Maximum atomic spin moment and band gap on the k-point mesh computed for a set of crystals that contain chromium

The table lists 16 crystals that contain chromium with their maximum atomic spin moment and band gap on the k-point mesh. We calculated these values with r2SCAN, using VASP. The crystal structures were relaxed beforehand with PBE+U. A gap below 0.1 eV counts as zero.

```
crystal             max. spin moment of an atom (μB)  gap on the k-point mesh (eV)
Rb2KCrF6 (Fm-3m)                                2.87                           3.5
LiCrGeO4 (Pnma)                                 2.90                           2.2
CrAgSi2O6 (C2/c)                                2.87                           2.1
LiCrCoF6 (P-31c)                                2.89                           2.0
Ca3CrRhO6 (R-3c)                                2.87                           1.9
NbCrO4 (I4_1md)                                 2.87                           1.6
CsCrCoF6 (C2/m)                                 2.88                           1.4
Y2CrAg3F12 (P3)                                 2.91                           1.4
CsCrGeO4 (Pna2_1)                               2.79                           1.0
CsRbCr2F10 (P2_1)                               1.97                           0.7
Ca2CrOF6 (Cc)                                   2.23                           0.5
Mg2CrPO6 (Cmcm)                                 2.85                           0.3
CrCoCuO4 (Cmcm)                                 2.60                           0.0
SrCr2P2O10 (Fddd)                               2.42                           0.0
BaLuCr2O6 (P1)                                  2.73                           0.0
Na2Ti8CrO19 (C2/m)                              2.21                           0.0
```

At 2.91 μB, Y2CrAg3F12 shows the largest maximum atomic spin moment of the set. CsRbCr2F10 shows the smallest, with 1.97 μB. We observe a positive trend between the band gap on the k-point mesh and the maximum atomic spin moment. Exceptions may occur. Compare Rb2KCrF6 with Y2CrAg3F12. The band gap on the k-point mesh is larger for Rb2KCrF6 (3.5 eV against 1.4 eV). The maximum atomic spin moment is smaller for Rb2KCrF6 (2.87 μB against 2.91 μB).